The table below lists the volume per atom, lattice parameter c and minimum optical phonon frequency of 19 crystals of the NiAs type, all calculated with r2SCAN in the unnamed plane-wave code.

| crystal | volume per atom (Å³) | c (Å) | min. optical phonon at Γ (cm⁻¹) |
|---|---|---|---|
| NiS | 13.17 | 5.21 | 99.7 |
| LiAu | 18.47 | 5.37 | 79.3 |
| AlP | 15.99 | 5.72 | 180.5 |
| NbS | 15.61 | 6.63 | 145.8 |
| NbSe | 17.83 | 6.99 | 131.3 |
| VS | 13.24 | 6.06 | 192.9 |
| ScTe | 25.66 | 6.90 | 119.4 |
| TiSi | 14.84 | 8.29 | 178.3 |
| TiGe | 17.91 | 6.37 | 160.6 |
| TiAs | 17.61 | 6.06 | 190.6 |
| TaS | 15.29 | 6.69 | 101.6 |
| ZrTe | 24.12 | 7.87 | 126.0 |
| NiAs | 14.09 | 5.01 | 117.1 |
| GeSn | 24.11 | 6.93 | 65.1 |
| TiS | 14.83 | 6.41 | 244.5 |
| NiSn | 17.00 | 5.04 | 135.4 |
| ZrS | 17.72 | 7.07 | 171.2 |
| FeS | 12.22 | 5.08 | 36.5 |
| NiSb | 17.12 | 5.12 | 131.4 |

FeS has the lowest minimum optical phonon frequency in the set, 36.5 cm⁻¹, while that of TiS is the highest, at 244.5 cm⁻¹. Set against each other, the minimum optical phonon frequencies and lattice parameters c of these crystals scatter without a clear pattern. Replacing one element, step by step, by the one below it in the same group lowers the minimum optical phonon frequency throughout: VS 192.9 cm⁻¹, NbS 145.8 cm⁻¹, TaS 101.6 cm⁻¹.